# Calculated density of states near the Fermi level and mean nearest-neighbour distance of crystals of space group R3m

Here we collect the density of states near the Fermi level and mean nearest-neighbour distance of 14 crystals of space group R3m. The values come from calculations with PBE+D3(BJ), run in VASP 6.6.1.

```
crystal,DOS within 0.2 eV of the Fermi level (states/eV per atom),mean nearest-neighbour distance (Å)
In3SbTe6,0.3,2.97
Sc3SbTe6,0.1,2.89
MoAsI,0.2,2.62
NbSe2,0.9,2.59
AlAuPCl,0.3,2.50
Sc2TeSeO,0.2,2.47
AlCuAsBr,0.4,2.46
GaAgSeS,0.8,2.45
TiReSe2S2,0.7,2.45
Sc2HgTe2O2,0.3,2.37
InBBiAs,0.4,2.33
VSbN2Cl2,0.4,2.24
AlInSbN,0.2,2.16
BeSiTeC,0.2,2.02
```

The smallest mean nearest-neighbour distance belongs to BeSiTeC (2.02 Å). The largest belongs to In3SbTe6 (2.97 Å). There is no clear trend between the density of states near the Fermi level and the mean nearest-neighbour distance among these crystals.